Below are 8 germanium vacancies in crystals that contain oxygen with their gap between filled and empty levels, maximum atomic spin moment and defect formation energy. All values were calculated in VASP at the r2SCAN level.

```
crystal    crystal structure                                      defect  gap between filled and empty levels (eV)  max. spin moment of an atom (μB)  defect formation energy (eV)
YTaGe2O8               I-4m2  Ge vacancy (site 2 of 2), cell of 35 atoms                                     1.183                               0.7                         10.40
HfGe2SnO8                I-4  Ge vacancy (site 1 of 2), cell of 23 atoms                                     1.362                               0.7                         10.65
SiGe3O8                 P2/m  Ge vacancy (site 2 of 2), cell of 47 atoms                                     0.248                               0.6                         12.39
LaYGeO5                   Pc  Ge vacancy (site 1 of 2), cell of 31 atoms                                     0.942                               0.6                          9.55
Mg2HfGeO6                 R3                Ge vacancy, cell of 39 atoms                                     0.000                               0.6                         10.93
SiGeO4                  Cmmm                Ge vacancy, cell of 23 atoms                                     0.000                               0.6                         11.61
Cd2GeSnO6                 R3                Ge vacancy, cell of 39 atoms                                     0.096                               0.5                         12.22
GeO2                P4_2/mnm                Ge vacancy, cell of 47 atoms                                     0.000                               0.4                         12.74
```

There is a general tendency here for a larger gap between filled and empty levels to go with a larger maximum atomic spin moment. The Ge vacancy in Cd2GeSnO6 goes against this: its gap between filled and empty levels is larger than that of the Ge vacancy in Mg2HfGeO6 (0.096 eV against 0.000 eV), yet its maximum atomic spin moment of 0.5 μB is smaller than the 0.6 μB of the Ge vacancy in Mg2HfGeO6. Note on defects: neutral, and energies for atoms swapped with the pure elements.